## Calculated volumes per atom of crystals that contain oxygen

We consider here 9 crystals that contain oxygen, whose volumes per atom were computed with CHGNet 0.3.0 in the chgnet package and are listed in the table that follows. The column giving the mean atomic mass is derived from the formula, not from the calculations.

\begin{tabular}{lrrr}
\hline
crystal & structure & mean atomic mass (u) & volume per atom (Å³) \\
\hline
YCrO3 & Pnma & 37.78 & 11.48 \\
HfTiV2O8 & P2 & 38.02 & 12.27 \\
MgZrTiO5 & Amm2 & 30.42 & 12.83 \\
MgZn3O4 & Amm2 & 35.56 & 12.91 \\
Sr2HfTiO6 & I4/m & 49.76 & 13.09 \\
Sr3FeWO7 & I4mm & 51.21 & 14.16 \\
SrZrO3 & I4/mcm & 45.37 & 14.38 \\
Dy2TeO2 & I4/mmm & 96.92 & 19.20 \\
SnO2 & P6\_222 & 50.24 & 23.00 \\
\hline
\end{tabular}

No crystal in the table exceeds SnO2 in volume per atom (23.00 Å³), and none falls below YCrO3 (11.48 Å³). The mean atomic mass and the volume per atom broadly rise together: where the one is higher, the other is usually larger as well.

The tendency does not hold for YCrO3 and MgZrTiO5. Although the mean atomic mass of YCrO3 is higher (37.78 u as against 30.42 u), its volume per atom of 11.48 Å³ is smaller than the 12.83 Å³ of MgZrTiO5. A similar departure is seen for HfTiV2O8 relative to MgZn3O4: with a mean atomic mass of 38.02 u against 35.56 u, HfTiV2O8 has the higher value, and yet its volume per atom is smaller, 12.27 Å³ compared with 12.91 Å³ for MgZn3O4. With mean atomic masses of 51.21 u and 50.24 u, Sr3FeWO7 and SnO2 are hardly distinguishable in this respect, yet the volume per atom is 14.16 Å³ for the one and 23.00 Å³ for the other.